What follows is a table of 7 crystals of space group Amm2 together with their band gap, effective hole mass and effective electron mass, each value calculated with LAK in VASP. The structures used here were relaxed beforehand with r2SCAN, a separate method from the one used for the properties. Some of these crystals exist only on paper, and calculations like these cannot show whether all of them can be made.

| crystal | band gap (eV) | hole mass (mₑ) | electron mass (mₑ) |
|---|---|---|---|
| ZrHf6SnO16 | 4.92 | 1.528 | 1.094 |
| SnP2H5CI3 | 1.51 | 0.787 | 0.328 |
| Sc5GaN6 | 1.39 | 0.403 | 0.555 |
| GeP2H5CI3 | 1.33 | 0.836 | 0.413 |
| PbP2H5CI3 | 1.26 | 0.744 | 0.327 |
| SnH5CI3N2 | 1.03 | 0.129 | 0.260 |
| Zr3HfSe8 | 0.85 | 0.347 | 0.646 |

Among all entries, ZrHf6SnO16 shows the largest band gap and Zr3HfSe8 the smallest band gap, with values of 4.92 eV and 0.85 eV respectively. For most pairs of crystals in the table, the one whose band gap is larger also has the larger effective hole mass. One exception is SnP2H5CI3 compared with GeP2H5CI3. Although the band gap of SnP2H5CI3 is larger, at 1.51 eV against 1.33 eV, its effective hole mass of 0.787 mₑ is smaller than the 0.836 mₑ of GeP2H5CI3. The series GeP2H5CI3 1.33 eV, SnP2H5CI3 1.51 eV, PbP2H5CI3 1.26 eV differs in a single element that descends one group, but along it the band gap does not move consistently in either direction. A mean band gap of 2.49 eV is found for the 3 crystals that contain tin, and one of 1.21 eV for the remaining crystals.